For 10 aluminium-doped crystals I calculated density of states near the Fermi level and change in volume per atom with PBEsol. The runs were done in VASP, and the results are in the table.

```
crystal	crystal structure	defect	DOS within 0.4 eV of the Fermi level (states/eV per atom)	change in volume (%)
Nb3Sn	Pm-3n	Al-doped, cell of 32 atoms	1.167	-0.75
Co	fcc	Al-doped, cell of 27 atoms	1.111	0.65
MoSiC2	P-4m2	Al-doped, cell of 32 atoms	0.590	-0.43
TiTaSi2	P-6m2	Al-doped, cell of 36 atoms	0.497	0.41
Ni4As3Se5	R3	Al-doped, cell of 24 atoms	0.484	2.72
CoNiSi2	Pmmm	Al-doped, −3.6% biaxial strain in the (100) plane, cell of 32 atoms	0.457	3.57
WSiC2	P3m1	Al-doped, cell of 32 atoms	0.323	1.16
TiSi2	Cmcm	Al-doped, cell of 30 atoms	0.274	0.51
Ag5Pb2O6	P-31m	Al-doped, cell of 26 atoms	0.078	-6.41
YSc2N3	P-3m1	Al-doped, cell of 24 atoms	0.036	-1.70
```

Sorted by density of states near the Fermi level, the change in volume per atom values are scattered without a clear pattern. The change in volume per atom of Al-doped CoNiSi2 is the largest in the set (3.57 %), and that of Al-doped Ag5Pb2O6 is the smallest (-6.41 %).